Calculated ionisation energy, minimum direct gap and electron affinity for films with (100) faces

14 films with (100) faces with their ionisation energy, minimum direct gap and electron affinity, calculated with r2SCAN in GPAW. Prior structure relaxation: PBE.

| crystal | crystal structure | film | ionisation energy (eV) | minimum direct gap (eV) | electron affinity (eV) |
|---|---|---|---|---|---|
| K2PdAs2(100) | Cmcm | 13.2 Å | 2.596 | 0.5 | 2.08 |
| SiGe(100) | Pnma | 16.3 Å, H-capped | 4.458 | 0.7 | 3.75 |
| Ga2BAs3(100) | Imm2 | 7.6 Å | 5.187 | 0.8 | 4.35 |
| In3AsP2(100) | I-4m2 | 8.5 Å | 5.324 | 1.3 | 4.01 |
| Al4GaP5(100) | I-4 | 13.1 Å | 5.792 | 1.3 | 4.68 |
| Al4GaAs5(100) | Imm2 | 8.1 Å | 5.585 | 1.5 | 4.06 |
| AlGa4P5(100) | I-4 | 17.4 Å | 4.900 | 1.6 | 3.48 |
| LiBeAs(100) | – | 9 Å, Li at the surface | 4.428 | 1.7 | 2.99 |
| GaAlAs2(100) | Pmn2_1 | 8.1 Å | 5.650 | 2.1 | 3.78 |
| Al5As2P3(100) | Imm2 | 4.0 Å | 6.145 | 2.5 | 3.63 |
| GeO2(100) | rutile | 6.7 Å | 8.881 | 2.7 | 6.25 |
| HfO2(100) | P4_2/nmc | 9.0 Å | 5.267 | 3.8 | 1.65 |
| CsAlBr4(100) | Pnma | 12.6 Å | 7.135 | 5.1 | 2.05 |
| RbAlF4(100) | P4/mbm | 10.4 Å | 7.838 | 6.9 | 0.94 |

Mostly, a crystal with a larger minimum direct gap also has a higher ionisation energy. For HfO2(100) the minimum direct gap is larger than for Al4GaP5(100) (3.8 eV, 1.3 eV), but the ionisation energy is lower (5.267 eV, 5.792 eV). GeO2(100) has the highest ionisation energy (8.881 eV), and K2PdAs2(100) has the lowest ionisation energy (2.596 eV).